I ran PBEsol calculations in the unnamed code for 18 crystals that contain lithium, and the table collects the resulting shortest interatomic distances. No calculation lies behind the mean atomic mass. The formula fixes it.

| crystal | structure | mean atomic mass (u) | shortest distance (Å) |
|---|---|---|---|
| Rb2LiSbCl6 | Fm-3m | 51.23 | 2.52 |
| RbLiZnS2 | I-4m2 | 44.38 | 2.38 |
| LiI | rock salt | 66.92 | 2.95 |
| LiBr | wurtzite | 43.42 | 2.51 |
| LiScTl2Cl6 | Fm-3m | 67.34 | 2.46 |
| LiF | zinc blende | 12.97 | 1.87 |
| LiFeAs | P4/nmm | 45.90 | 2.31 |
| LiFeP | P4/nmm | 31.25 | 2.19 |
| Li3VS4 | P-43m | 25.00 | 2.14 |
| LiOsO3 | R3c | 49.03 | 1.93 |
| LiTaO3 | R3c | 47.18 | 1.92 |
| Li2MnO2 | P-3m1 | 20.16 | 1.95 |
| CsLiWO4 | I-4 | 55.38 | 1.78 |
| LiC | Immm | 9.48 | 1.26 |
| LiVC2O6 | R-3 | 17.79 | 1.29 |
| LiNbO3 | R-3 | 29.57 | 1.89 |
| Li2NiO2 | P-3m1 | 20.91 | 1.89 |
| Li2MnBr4 | Cmmm | 55.49 | 2.65 |

The largest shortest interatomic distance in the table belongs to LiI, at 2.95 Å, and the smallest to LiC, at 1.26 Å. I see a general tendency for the shortest interatomic distance to be larger when the mean atomic mass is higher. It is a tendency, not a law.

The rule does not hold for CsLiWO4 compared with LiFeP. Its mean atomic mass is higher (55.38 u versus 31.25 u), but its shortest interatomic distance is smaller (1.78 Å versus 2.19 Å). If I separate the 7 crystals that contain oxygen from the others, their mean shortest interatomic distance comes to 1.81 Å, compared with 2.29 Å. CsLiWO4 and Li2MnBr4 have almost the same mean atomic mass, 55.38 u and 55.49 u, but clearly different shortest interatomic distances: 1.78 Å and 2.65 Å.